Table of formation energy and volume per atom: crystals that contain silicon

For 15 crystals that contain silicon we calculated the formation energy and volume per atom with optB88-vdW in SIESTA. The values are set out in the following table. Mean atomic mass is included for reference. It is set by the formula and is not a calculated quantity.

\begin{tabular}{lrrr}
\hline
crystal & mean atomic mass (u) & formation energy (eV/atom) & volume per atom (Å³) \\
\hline
Si3Ge3N8 (Imm2) & 30 & -0.641 & 9.527 \\
SiC (zinc blende) & 20 & -0.284 & 10.746 \\
In2Si2O7 (C2/m) & 36 & -2.348 & 12.412 \\
CoNi3Pt2Si6 (P4mm) & 66 & -0.378 & 13.035 \\
CoNiPd2Si4 (P4mm) & 55 & -0.319 & 13.350 \\
Si3GeC2 (Imm2) & 30 & 0.118 & 13.720 \\
CoNiPdSi6 (Imm2) & 44 & -0.228 & 14.472 \\
Ti3MoSi8 (P2/m) & 39 & -0.287 & 14.473 \\
NbMoSi4 (Cmme) & 50 & -0.315 & 14.566 \\
TiIrSi (P-62m) & 89 & -0.925 & 14.846 \\
NbIrSi (Pnma) & 104 & -0.784 & 15.217 \\
HfMoSi4 (Cmme) & 64 & -0.259 & 15.284 \\
TiSiO4 (F-43m) & 23 & -2.979 & 21.017 \\
Si3Sn (Fmm2) & 51 & 0.212 & 25.819 \\
CdSiTe2Se (R3m) & 95 & -0.104 & 27.395 \\
\hline
\end{tabular}

The volume per atom shows no clear dependence on the formation energy in these results. Of the crystals listed, Si3Sn has the highest formation energy (0.212 eV/atom) and TiSiO4 the lowest (−2.979 eV/atom). It should be borne in mind that some of these crystals exist only on paper, and the calculations do not establish whether all of them can be made.